**Calculated effective electron mass and band gap of crystals that contain sulfur**

Calculations with SIESTA 5.4.2 at the PW91 level have now been completed for 14 crystals that contain sulfur, and the table gives their effective electron mass and band gap. The column of mean atomic masses follows from each formula and needs no calculation.

| crystal | electron mass (mₑ) | mean atomic mass (u) | band gap (eV) |
|---|---|---|---|
| Cd7SeS6 (R3m) | 0.107 | 75.59 | 0.750 |
| Mg3Hg2SeS4 (R3m) | 0.109 | 68.13 | 0.515 |
| MgCd3Se2S2 (Cm) | 0.126 | 72.95 | 1.060 |
| MgZn4S5 (R3m) | 0.186 | 44.61 | 2.267 |
| Mg4TeSe2S (Pmm2) | 0.206 | 51.85 | 1.837 |
| SrSnS2 (Pmm2) | 0.213 | 67.61 | 0.366 |
| Mg3CdS4 (Amm2) | 0.245 | 39.20 | 2.492 |
| MgS (P6_3mc) | 0.248 | 28.18 | 3.308 |
| Rb2S (antifluorite) | 0.343 | 67.67 | 2.075 |
| ZnHgSeSO8 (Pm) | 0.377 | 42.08 | 1.612 |
| La4Se3S2O2 (Amm2) | 0.392 | 80.79 | 0.995 |
| Ba2SO5 (C2/m) | 0.474 | 48.34 | 3.275 |
| Rb2K2Se3S3 (Cm) | 0.530 | 58.22 | 0.721 |
| Ca2Ti2SO5 (Amm2) | 0.881 | 28.79 | 1.861 |

As a rule, a larger band gap goes along with a lower mean atomic mass in this table. Against this trend, La4Se3S2O2 has a larger band gap than SrSnS2 (0.995 eV and 0.366 eV), but its mean atomic mass of 80.79 u is higher than the 67.61 u of SrSnS2.